### Mean nearest-neighbour distance, minimum direct gap and electron affinity of films with (110) faces that contain tellurium

We calculated the mean nearest-neighbour distance, minimum direct gap and electron affinity of 12 films with (110) faces that contain tellurium with PBE. The calculations were run in Quantum ESPRESSO 7.5. The results are in the table.

| crystal | crystal structure | film | mean nearest-neighbour distance (Å) | minimum direct gap (eV) | electron affinity (eV) |
|---|---|---|---|---|---|
| SrTe(110) | rock salt | 11.9 Å | 3.286 | 1.4 | 2.629 |
| Sn4PbTe5(110) | I4/mmm | 9.7 Å | 3.132 | 0.4 | 3.855 |
| HgTe(110) | – | 14 Å, Te at the surface | 2.827 | 0.3 | 4.658 |
| CdTe(110) | zinc blende | 4.7 Å | 2.789 | 1.9 | 3.489 |
| Pb5TeS4(110) | C2/m | 8.2 Å | 2.765 | 1.2 | 3.481 |
| MgTe(110) | zinc blende | 6.9 Å | 2.764 | 2.4 | 3.368 |
| Cd5Te3Se2(110) | – | 12 Å, Se at the surface | 2.744 | 1.0 | 4.425 |
| ZrGeTe4(110) | Cmc2_1 | 7.7 Å | 2.742 | 0.5 | 4.289 |
| Cd2TeSe(110) | – | 9 Å, Se at the surface | 2.693 | 1.1 | 4.273 |
| Cd5Te3S2(110) | – | 12 Å, S at the surface | 2.684 | 0.8 | 4.614 |
| Cd2TeS(110) | – | 9 Å, S at the surface | 2.615 | 1.0 | 4.463 |
| Si5Te2S8(110) | – | 10 Å, Te at the surface | 2.169 | 1.7 | 4.146 |

- In the table, the minimum direct gap ranges from 0.3 eV for HgTe(110) to 2.4 eV for MgTe(110). So MgTe(110) has the largest minimum direct gap and HgTe(110) the smallest minimum direct gap.
- The electron affinity and the minimum direct gap tend to move in opposite directions. A crystal with a larger electron affinity usually has a smaller minimum direct gap.
- The trend does not hold for Cd5Te3Se2(110) and Sn4PbTe5(110). Cd5Te3Se2(110) has an electron affinity of 4.425 eV and Sn4PbTe5(110) one of 3.855 eV. Still, the minimum direct gap of Cd5Te3Se2(110) is larger: 1.0 eV against 0.4 eV.
- CdTe(110) and SrTe(110) do not follow the trend either. The minimum direct gap of CdTe(110) (1.9 eV) is larger than the minimum direct gap of SrTe(110) (1.4 eV). This is even though the electron affinity of CdTe(110) (3.489 eV) is larger than that of SrTe(110) (2.629 eV).